# Computed band gaps for a set of crystals that contain zinc

The following table contains calculated values of band gaps for 10 crystals that contain zinc. The calculations were carried out in CP2K with PBE. Before these calculations, the crystal structures had been relaxed with PBEsol. No calculation is needed for the mean atomic mass, since it follows from the formula of each crystal. Measured band gaps are usually larger than those calculated with PBE.

```
crystal	band gap (eV)	mean atomic mass (u)
ZnIn2Pt (P4/mmm)	0.00	122.53
ZnCdAsI (R3m)	0.00	94.90
SrZn2Sb2 (P-3m1)	0.00	92.38
ZnGeAs2 (R3m)	0.00	71.96
ZnIn2S4 (spinel)	1.34	60.47
HfZnCu2O4 (P-3m1)	0.00	54.37
ZnF2 (P4_2/mnm)	3.50	34.46
Sc2Zn2AlGaO8 (Pm)	2.81	31.81
MgSc4ZnO8 (F-43m)	3.62	28.39
Mg4ZnO5 (R-3m)	3.40	24.26
```

When the mean band gap is taken separately, 2.46 eV is obtained for the 4 crystals that contain oxygen and 0.81 eV for the others. In general, the band gap tends to be smaller where the mean atomic mass is higher. This is a tendency, not a strict rule. Not all crystals follow the trend, as ZnIn2S4 and HfZnCu2O4 show. The mean atomic mass is higher for ZnIn2S4 (60.47 u versus 54.37 u), but the band gap of ZnIn2S4, 1.34 eV, is larger than that of HfZnCu2O4, 0.00 eV.